Calculations with AM05 in SIESTA gave the density and density of states near the Fermi level of 15 crystals that contain hafnium. The table shows the results. The mean atomic mass is not a calculated result. It follows from the formula.

\begin{tabular}{lrrrr}
\hline
crystal & structure & density (g/cm³) & mean atomic mass (u) & DOS within 0.2 eV of the Fermi level (states/eV per atom) \\
\hline
HfSi2 & fluorite & 6.6 & 78.2 & 0.74 \\
HfNbC2 & I4\_1/amd & 10.6 & 73.9 & 0.27 \\
HfCuPbO4 & I4mm & 9.4 & 73.3 & 0.12 \\
HfS & WC type & 10.5 & 105.3 & 0.07 \\
HfB2 & P6/mmm & 11.4 & 66.7 & 0.10 \\
HfN & rock salt & 14.0 & 96.2 & 0.29 \\
HfTiNb2C2N2 & P3m1 & 9.0 & 58.0 & 0.23 \\
ZrHfC2 & I4\_1/amd & 9.8 & 73.4 & 0.14 \\
HfCoSi2Ge2 & R3m & 7.6 & 73.1 & 0.27 \\
HfSi & Cmmm & 10.1 & 103.3 & 0.41 \\
HfTa3C4 & Pm-3m & 14.3 & 96.2 & 0.27 \\
ZrHfTi2N4 & P2/m & 8.3 & 52.7 & 0.38 \\
ZrHf9 & P-6m2 & 13.0 & 169.8 & 0.75 \\
Hf2TiNbN4 & Pmmm & 10.7 & 69.2 & 0.38 \\
ZrHf3N4 & Pmmm & 12.3 & 85.3 & 0.29 \\
\hline
\end{tabular}

There is no clear trend between the density of states near the Fermi level and the mean atomic mass among these crystals. The lowest density of states near the Fermi level belongs to HfS (0.07 states/eV per atom). The highest belongs to ZrHf9 (0.75 states/eV per atom). With 0.74 states/eV per atom and 0.75 states/eV per atom, HfSi2 and ZrHf9 hardly differ in density of states near the Fermi level. In mean atomic mass they clearly do, with 78.2 u and 169.8 u. Crystals that contain silicon number 3. On average their density of states near the Fermi level is 0.47 states/eV per atom, against 0.27 states/eV per atom for the others.